# Minimum direct gap and ionisation energy of sheets that contain sulfur

Below are the minimum direct gap and ionisation energy of 9 sheets that contain sulfur. None of these values is measured: each was calculated with r2SCAN, using GPAW. The geometries come from an earlier relaxation with rev-vdW-DF2.

```
crystal          form  minimum direct gap (eV)  ionisation energy (eV)
Ge4Se3S  single layer                     1.44                    4.70
GeSnS2       2 layers                     1.26                    4.86
Ge2SeS       3 layers                     1.41                    4.89
GeS          4 layers                     1.53                    5.09
WS2          2 layers                     1.98                    5.53
CoSBr        2 layers                     0.16                    5.96
TiS2         4 layers                     1.04                    6.52
GaSBr        2 layers                     1.82                    6.73
HfS2         2 layers                     1.50                    6.94
```

For this set of crystals, the minimum direct gap neither rises nor falls consistently with the ionisation energy. At the top of the range for ionisation energy is HfS2, with 6.94 eV. At the bottom is Ge4Se3S, with 4.70 eV. The mean ionisation energy is 4.88 eV among the 4 crystals that contain germanium and 6.34 eV among the remainder.